In the table, 8 point defects in crystals that contain molybdenum are given with their change in volume per atom and distance to the site's neighbours, which were obtained from SevenNet-0+D3(BJ) calculations in SevenNet.

| crystal | crystal structure | defect | change in volume (%) | mean distance to neighbours (Å) |
|---|---|---|---|---|
| WMoTeS3 | P3m1 | Sb-doped, cell of 36 atoms | 2.81 | 2.7968 |
| WMoSe4 | P-6m2 | Te-doped, cell of 24 atoms | 1.86 | 2.7050 |
| MoSe2 | P6_3/mmc | Sb-doped, cell of 24 atoms | 1.61 | 2.6953 |
| W3MoSe6S2 | P3m1 | 16.7% Br | 1.66 | 2.6076 |
| Mo2SeS3 | P3m1 | Br-doped, cell of 24 atoms | 2.31 | 2.5930 |
| MoSi2 | P6_222 | V-doped, cell of 27 atoms | -0.77 | 2.5606 |
| Mo4TeSe4S3 | Pm | P-doped, cell of 24 atoms | -0.97 | 2.4402 |
| WMoS4 | P-6m2 | Fe-doped, cell of 24 atoms | 1.34 | 2.3324 |

The change in volume per atom of Sb-doped WMoTeS3, 2.81 %, is the largest value in the table. At the other end, -0.97 % is obtained for P-doped Mo4TeSe4S3. When the crystals are compared by change in volume per atom, those with the larger values are mostly found to have a larger distance to the site's neighbours too. An exception is found for Br-doped Mo2SeS3 and Sb-doped MoSe2: the change in volume per atom of Br-doped Mo2SeS3 is larger (2.31 % against 1.61 %), yet its distance to the site's neighbours is smaller (2.5930 Å against 2.6953 Å). The mean change in volume per atom is 1.92 % for the 4 crystals that contain tungsten and 0.55 % for all others.